We calculate the minimum direct gap, mean nearest-neighbour distance, energy above the bulk and layer spacing of 20 sheets that contain sulfur. We use rev-vdW-DF2 and run the calculations in VASP. The table below shows the results.

\begin{tabular}{lrrrrr}
\hline
crystal & form & minimum direct gap (eV) & mean nearest-neighbour distance (Å) & energy above the bulk (J/m²) & layer spacing (Å) \\
\hline
SnSO4 & 2 layers & 3.858 & 1.6106 & 0.8 & 4.301 \\
PtS2 & 3 layers & 1.097 & 2.3996 & 0.4 & 4.924 \\
Cu2WS4 & 4 layers & 1.845 & 2.2665 & 0.3 & 5.068 \\
Sb2S2O & 2 layers & 1.535 & 2.3079 & 0.4 & 5.330 \\
GeSnSeS & 3 layers & 1.032 & 2.5660 & 0.5 & 5.468 \\
ZrSn2S6 & 2 layers & 1.175 & 2.5744 & 0.3 & 5.897 \\
Sn2SeS3 & 3 layers & 0.861 & 2.6169 & 0.3 & 5.949 \\
ZrSeS & 4 layers & 1.165 & 2.6084 & 0.3 & 5.964 \\
PtSn2Se5S & 2 layers & 0.937 & 2.5821 & 0.3 & 5.977 \\
Sn3Se5S & 2 layers & 0.755 & 2.6822 & 0.3 & 6.050 \\
HfS2 & 4 layers & 1.017 & 2.5625 & 0.3 & 6.192 \\
WS2 & 5 layers & 1.820 & 2.4161 & 0.4 & 6.215 \\
WMoSe2S2 & 2 layers & 0.948 & 2.4546 & 0.4 & 6.382 \\
WMoTeS3 & 2 layers & 0.793 & 2.4578 & 0.4 & 6.610 \\
CdSnS2 & 2 layers & 0.682 & 2.5597 & 0.3 & 7.742 \\
ZnSnS2 & 3 layers & 1.407 & 2.4411 & 0.3 & 7.750 \\
In6TeSe2S3 & 2 layers & 0.992 & 2.6059 & 0.3 & 8.414 \\
Bi2S3 & 2 layers & 0.734 & 2.7906 & 0.3 & 9.287 \\
SnSb2Te2S2 & 2 layers & 0.193 & 2.8889 & 0.4 & 13.186 \\
Bi2S2O & 2 layers & 0.729 & 2.5146 & 0.6 & 13.986 \\
\hline
\end{tabular}

As a rule, a larger layer spacing comes with a smaller minimum direct gap. The rule is a tendency, not a law. Sn2SeS3 has a layer spacing of 5.949 Å and a minimum direct gap of 0.861 eV. ZnSnS2 has a larger layer spacing, 7.750 Å. Its minimum direct gap, 1.407 eV, is nonetheless larger. This pair goes against the trend. SnSO4 has the largest minimum direct gap in the table, at 3.858 eV. SnSb2Te2S2 has the smallest, at 0.193 eV. The 3 crystals that contain oxygen have a mean minimum direct gap of 2.041 eV. The others have a mean of 1.027 eV.